Volume per atom, density and minimum direct gap of crystals that contain aluminium

We calculate the volume per atom, density and minimum direct gap of 17 crystals that contain aluminium. We use LDA and run the calculations in CP2K. The table below shows the results. Mean atomic mass is a property of the formula. It is not an output of the calculations.

```
crystal,structure,volume per atom (Å³),density (g/cm³),minimum direct gap (eV),mean atomic mass (u)
AlIn3Sb4,P-43m,32.29,5.519,0.2,107.31
RbKAl2Br8,Cmmm,30.52,3.708,2.3,68.15
Al2Ga3As5,R3m,22.26,4.758,0.8,63.77
ZnAl2Se4,I-4,22.90,4.509,2.2,62.18
AlIn3P4,P3m1,23.61,4.355,1.0,61.92
Al4GaSb3P2,R3m,24.73,4.061,0.3,60.49
Al2Ga4As3P3,P-4m2,20.99,4.288,1.3,54.21
Al5SbAs2P2,Imm2,22.45,3.465,1.0,46.85
Al5GaAs3P3,P3m1,21.10,3.426,1.5,43.53
AlInCu2O4,P2/m,11.49,6.014,1.2,41.61
Al2GaP3,Imm2,19.91,3.010,1.8,36.10
Al2InN3,Immm,9.65,6.047,2.4,35.13
Sc6AlInN8,C2/m,10.77,5.047,0.4,32.72
ScAlGaN3,I4mm,9.53,5.333,0.7,30.61
Sc2AlGaO6,R3,9.92,4.728,4.9,28.26
ScAl3N4,P3m1,11.04,3.421,3.0,22.74
AlBN2,P-62m,10.64,2.568,2.5,16.45
```

At the top of the volume per atom scale stands AlIn3Sb4, with 32.29 Å³. At the bottom stands ScAlGaN3, with 9.53 Å³. As a rule, a larger volume per atom comes with a higher mean atomic mass. The rule is a tendency, not a law. Al2InN3 has a volume per atom of 9.65 Å³ and a mean atomic mass of 35.13 u. ScAl3N4 has a larger volume per atom, 11.04 Å³. Its mean atomic mass, 22.74 u, is nonetheless lower. This pair goes against the trend. Al4GaSb3P2 and Al2Ga3As5 give one more counterexample. Here Al4GaSb3P2 has the larger volume per atom: 24.73 Å³ versus 22.26 Å³. But the mean atomic mass of Al4GaSb3P2 is 60.49 u, and that value is lower than the 63.77 u of Al2Ga3As5. The 5 crystals that contain nitrogen have a mean volume per atom of 10.33 Å³. The others have a mean of 21.85 Å³.